A table of ionisation energy, electron affinity and band gap for films with (100) faces

Here we have calculated the ionisation energy, electron affinity and band gap for 8 films with (100) faces, using HISS as the method and the unnamed code as the program, and collected the results in a table. It is important to know that the atomic positions and cell shapes came from an earlier relaxation with r2SCAN.

| crystal | crystal structure | film | ionisation energy (eV) | electron affinity (eV) | band gap (eV) |
|---|---|---|---|---|---|
| V2O5(100) | Pmmn | 3.5 Å | 9.5 | 4.74 | 4.801 |
| Ag2S3(100) | Fdd2 | 9.0 Å | 6.5 | 4.48 | 2.038 |
| RhP2(100) | P2_1/c | 10.6 Å | 5.8 | 5.38 | 0.395 |
| FeAsSe(100) | P2_1/c | 10.7 Å | 5.7 | 4.27 | 1.384 |
| MgNb2S4(100) | Pnnm | 5.7 Å | 4.5 | 3.70 | 0.796 |
| Mg4NiO5(100) | C2/m | 17.1 Å | 4.5 | 3.47 | 0.992 |
| CaPdBN(100) | P4/nmm | 9.3 Å | 3.1 | 2.80 | 0.336 |
| BaSrCa2Sb2O(100) | I4mm | 4.8 Å | 2.7 | 1.49 | 1.185 |

Of all the crystals listed, RhP2(100) has the largest electron affinity (5.38 eV) and BaSrCa2Sb2O(100) the smallest (1.49 eV). As a rule of thumb for this table, a larger electron affinity mostly comes with a higher ionisation energy, even if not every pair of crystals follows it. The comparison of RhP2(100) with V2O5(100) goes against the trend. Although RhP2(100) has the larger electron affinity of the two, 5.38 eV rather than 4.74 eV, its ionisation energy is lower: 5.8 eV against 9.5 eV.